**Calculated values: effective hole mass, band gap and effective electron mass of crystals of space group P3m1 that contain sulfur**

For 7 crystals of space group P3m1 that contain sulfur I calculated effective hole mass, band gap and effective electron mass with PBEsol+D3(BJ). The runs were done in GPAW 26.7.0, and the results are in the table. The structures had been relaxed with PBEsol beforehand. Unlike the other columns, mean atomic mass follows from the formula and was not calculated.

| crystal | hole mass (mₑ) | band gap (eV) | electron mass (mₑ) | mean atomic mass (u) |
|---|---|---|---|---|
| ZnBeS2 | 0.5 | 3.08 | 0.481 | 34.63 |
| CaBeSeS | 1.1 | 1.51 | 0.266 | 40.03 |
| MgZn2S3 | 0.4 | 2.23 | 0.183 | 41.87 |
| LiInS2 | 0.8 | 0.53 | 0.170 | 46.47 |
| MgZn2CdS4 | 0.5 | 1.58 | 0.171 | 49.46 |
| MgZn2SeS2 | 0.3 | 1.72 | 0.158 | 49.69 |
| BeCdSeS | 0.3 | 0.95 | 0.148 | 58.11 |

For the 4 entries that contain zinc, the average effective hole mass comes to 0.4 mₑ, and for the remainder to 0.7 mₑ. Crystals with a larger effective hole mass tend to have a lower mean atomic mass, though not without exceptions. LiInS2 goes against this: its effective hole mass is larger than that of ZnBeS2 (0.8 mₑ against 0.5 mₑ), yet its mean atomic mass is higher (46.47 u against 34.63 u).